Calculated band gaps of crystals that contain zinc

For 12 crystals that contain zinc, the table gives the band gaps. These are calculated values, obtained with revPBE+D3(BJ) in Quantum ESPRESSO 7.5. The crystal structures used here had been relaxed beforehand with PBE. The mean atomic mass is fixed by the composition, so it is given here without any calculation.

| crystal | structure | band gap (eV) | mean atomic mass (u) |
|---|---|---|---|
| Ca3ZnF8 | Cmmm | 5.327 | 28 |
| MgZnO2 | Cmmm | 2.194 | 30 |
| MgZn2CdS4 | Pm | 2.037 | 49 |
| MgZnSe2 | Cmmm | 1.890 | 62 |
| MgZnTe2 | Cmmm | 1.652 | 86 |
| Zn2SeS | P3m1 | 1.523 | 60 |
| MgZnO2 | P-6m2 | 1.439 | 30 |
| ZnCd3S4 | Cm | 1.336 | 66 |
| ZnSe | wurtzite | 1.326 | 72 |
| Zn4CdSe4S | R3m | 0.848 | 72 |
| ZnCd3Te4 | Cm | 0.760 | 114 |
| ZnCd3Se4 | Cm | 0.707 | 90 |

As a rule of thumb, a higher mean atomic mass goes with a smaller band gap in this table, with some exceptions. MgZnSe2 and MgZnO2 (P-6m2) go against the tendency. Although the mean atomic mass of MgZnSe2 is higher (62 u versus 30 u), its band gap is larger than that of MgZnO2 (P-6m2) (1.890 eV versus 1.439 eV). The same kind of exception appears with MgZnTe2 and ZnCd3S4. Here MgZnTe2 is the one with the higher mean atomic mass, 86 u as opposed to 66 u, yet the band gap of MgZnTe2, 1.652 eV, is larger than the 1.336 eV found for ZnCd3S4. The band gap ranges from 0.707 eV for ZnCd3Se4 up to 5.327 eV for Ca3ZnF8. Consider the series ZnCd3S4 1.336 eV, ZnCd3Se4 0.707 eV, ZnCd3Te4 0.760 eV. One element moves down its group, yet the band gap does not change in a single direction. Splitting the table in two, we find a mean band gap of 1.138 eV for the 5 crystals that contain cadmium and of 2.193 eV for the rest.

As a rule, revPBE+D3(BJ) underestimates band gaps compared with measurement.